## Calculated formation energy and net spin moment per atom, crystals that contain nickel

Calculations with PBE in the unnamed plane-wave code gave the formation energy and net spin moment per atom of 7 crystals that contain nickel, which are listed in the table. Mean atomic masses were taken from the formulas, not from the calculations.

```
crystal,formation energy (eV/atom),net moment per atom (μB),mean atomic mass (u)
CrNiTe2 (P-3m1),-0.08,0.67,91
Fe3NiSbAs7 (Pm),-0.21,0.08,73
CoNi6Pd (P4/mmm),0.01,0.76,65
FeNi (Cmmm),-0.04,1.64,57
Mn2Ni (I4/mmm),0.05,0.81,56
FeCo3Ni2P4 (Pm),-0.51,0.06,47
CoNiO3 (R3c),-0.91,0.20,33
```

The highest formation energy in the table belonged to Mn2Ni (0.05 eV/atom), the lowest to CoNiO3 (−0.91 eV/atom). Where the formation energy was higher, the net spin moment per atom was mostly larger too.

An example that did not follow was Fe3NiSbAs7 against CoNiO3. The formation energy was −0.21 eV/atom for Fe3NiSbAs7 and −0.91 eV/atom for CoNiO3, yet the net spin moment per atom of Fe3NiSbAs7 (0.08 μB) was smaller than that of CoNiO3 (0.20 μB). The mean formation energy was −0.47 eV/atom for the 3 crystals that contain cobalt and −0.07 eV/atom for the rest.